Below are 13 crystals of space group P2 that contain oxygen with their band gap, lattice parameter a and formation energy. All values were calculated with PBE using the unnamed plane-wave code.

| crystal | band gap (eV) | a (Å) | formation energy (eV/atom) |
|---|---|---|---|
| LuYTa2O8 | 4.187 | 5.113 | -3.23 |
| YScTaNbO8 | 3.719 | 4.985 | -3.15 |
| LuScTaNbO8 | 3.668 | 4.934 | -3.14 |
| YScNb2O8 | 3.560 | 4.991 | -3.10 |
| HfTi2SnO8 | 3.072 | 5.497 | -2.76 |
| Ta4Sb3AsO16 | 3.026 | 5.604 | -2.19 |
| ZrSn3O8 | 2.138 | 4.872 | -2.03 |
| HfTiV2O8 | 0.000 | 5.429 | -2.74 |
| HfTi2MoO8 | 0.000 | 5.497 | -2.78 |
| Na5In3O4 | 0.000 | 4.265 | -1.01 |
| HfV2MoO8 | 0.000 | 5.475 | -2.42 |
| Li5In3O4 | 0.000 | 4.887 | -1.29 |
| HfV2WO8 | 0.000 | 5.520 | -2.46 |

- Among these, Ta4Sb3AsO16 has the largest lattice parameter a (5.604 Å) and Na5In3O4 has the smallest lattice parameter a (4.265 Å).
- For this set, the formation energy and the lattice parameter a look largely unrelated.
- The 5 crystals that contain hafnium have a mean lattice parameter a of 5.484 Å, the others one of 4.956 Å.